Volume per atom, maximum zone-centre phonon frequency without LO shift and elastic constant C33 across crystals that contain cobalt

This table covers 12 crystals that contain cobalt and gives volume per atom, maximum zone-centre phonon frequency without LO shift and elastic constant C33 for each. The values come from SevenNet-0 calculations run in SevenNet.

| crystal | volume per atom (Å³) | max. phonon at Γ, no LO shift (cm⁻¹) | C33 (GPa) |
|---|---|---|---|
| Co2NiGe6 (P-3m1) | 15.40 | 233 | 140.21 |
| In2Co2NiAu (P3m1) | 15.18 | 187 | 160.96 |
| Co7Ag2Sn2Bi (P3m1) | 14.58 | 205 | 161.44 |
| Al5CoNi3Cu (P4mm) | 12.26 | 326 | 168.01 |
| AlCoAg (P3m1) | 14.13 | 400 | 225.05 |
| TiCo2Ag (P-6m2) | 14.00 | 297 | 231.78 |
| Co8Si3Ge5 (R3) | 11.85 | 376 | 249.06 |
| TiTaCo2 (P4/mmm) | 13.65 | 187 | 260.23 |
| YCo4Ni (P-6m2) | 13.83 | 277 | 260.55 |
| CoNiCu (P3m1) | 11.28 | 225 | 270.89 |
| CoRe2B2 (P4/mbm) | 10.19 | 589 | 276.55 |
| NbCo6Mo (P-6m2) | 11.85 | 255 | 315.71 |

At the top for elastic constant C33 stands NbCo6Mo, with 315.71 GPa. At the bottom stands Co2NiGe6, with 140.21 GPa. Volume per atom and elastic constant C33 run in opposite directions, as a rule. A larger volume per atom mostly comes with a lower elastic constant C33. TiCo2Ag breaks the tendency. With 14.00 Å³, its volume per atom is larger than the 12.26 Å³ of Al5CoNi3Cu. Its elastic constant C33 of 231.78 GPa is higher than the 168.01 GPa of Al5CoNi3Cu.